### Table of density of states near the Fermi level and lattice parameter a for crystals of space group Pnma that contain silicon

Scope: 6 crystals of space group Pnma that contain silicon. Quantities: density of states near the Fermi level and lattice parameter a. Method: LDA, run in GPAW 26.7.0.

\begin{tabular}{lrr}
\hline
crystal & DOS within 0.2 eV of the Fermi level (states/eV per atom) & a (Å) \\
\hline
HfSi & 0.22 & 6.783 \\
PdSi & 0.23 & 5.534 \\
TiSi & 0.29 & 6.406 \\
ZrSi & 0.27 & 6.895 \\
PtSi & 0.22 & 5.556 \\
NiSi & 0.26 & 5.097 \\
\hline
\end{tabular}

- ZrSi has the largest lattice parameter a in the table, 6.895 Å, and NiSi the smallest, 5.097 Å.
- For these crystals, the lattice parameter a is not a useful indicator of the density of states near the Fermi level.
- The lattice parameter a increases steadily down the group in the series NiSi 5.097 Å, PdSi 5.534 Å, PtSi 5.556 Å.